Crystals of four elements compared by formation energy, mean nearest-neighbour distance and minimum direct gap

The table lists the formation energy, mean nearest-neighbour distance and minimum direct gap of 8 crystals of four elements, calculated with LDA in SIESTA 5.4.2. Not all of these crystals are necessarily possible to make, and this is not shown by calculations of this kind. Some exist only on paper.

```
crystal            formation energy (eV/atom)  mean nearest-neighbour distance (Å)  minimum direct gap (eV)
Al2GaIn3Sb6 (Cm)                        -0.11                                 2.69                     0.16
Zn2PbTe2Se (Imm2)                       -0.21                                 2.63                     1.16
LiInNCl (R3m)                           -1.06                                 2.29                     1.31
AlGaCu2S4 (I-4)                         -0.80                                 2.26                     1.52
ScTaSn2O6 (Pmm2)                        -2.73                                 2.00                     2.03
Mg2ZnCdS4 (Cm)                          -1.16                                 2.38                     2.22
BaCaW2O8 (I-4)                          -3.03                                 1.91                     4.08
Mg4HfSiO8 (F-43m)                       -3.35                                 1.86                     4.47
```

Of all crystals in the table, Al2GaIn3Sb6 has the largest mean nearest-neighbour distance, at 2.69 Å. Mg4HfSiO8 has the smallest, at 1.86 Å. For most crystals in the table, a higher formation energy corresponds to a larger mean nearest-neighbour distance. AlGaCu2S4 has a higher formation energy than Mg2ZnCdS4 (-0.80 eV/atom against -1.16 eV/atom), but its mean nearest-neighbour distance is smaller (2.26 Å against 2.38 Å).